For 12 films that contain germanium, electron affinity, band gap and ionisation energy were calculated with LDA in Quantum ESPRESSO and are tabulated below. All crystal structures had been relaxed with PBEsol before these calculations.

```
crystal,crystal structure,film,electron affinity (eV),band gap (eV),ionisation energy (eV)
SiGe(11-20),wurtzite,"7.8 Å, H-capped",3.4,1.56,4.908
SiGe2(11-20),P3m1,"7.9 Å, H-capped",3.5,1.15,4.666
Si5Ge(100),Imm2,"7.8 Å, H-capped",3.7,1.09,4.824
SiGeSn(100),C2/m,"6.2 Å, H-capped",3.9,0.94,4.829
ZrGeO4(001),I4_1/a,10.5 Å,4.1,3.76,7.857
MgGeO3(001),C2/c,10.2 Å,4.2,2.40,6.646
Ge4H(111),–,"13 Å, H-capped, H at the surface",4.3,0.24,4.548
Sc2GeTe2Se2(010),Imm2,8.6 Å,4.5,0.51,4.965
ZnGeAsP(11-20),R3m,7.8 Å,4.9,0.35,5.263
Ge3N4(0001),P6_3/m,6.2 Å,5.3,1.20,6.533
SiGeO4(110),I4_1md,8.6 Å,5.8,2.94,8.730
GeO2(110),rutile,12.5 Å,6.9,1.36,8.212
```

GeO2(110) shows the largest electron affinity here (6.9 eV), while SiGe(11-20) shows the smallest (3.4 eV). Broadly, a crystal with a higher ionisation energy also has a larger electron affinity. This does not hold for SiGe(11-20) and Ge4H(111). Although SiGe(11-20) has the higher ionisation energy (4.908 eV against 4.548 eV), its electron affinity of 3.4 eV is smaller than the 4.3 eV of Ge4H(111).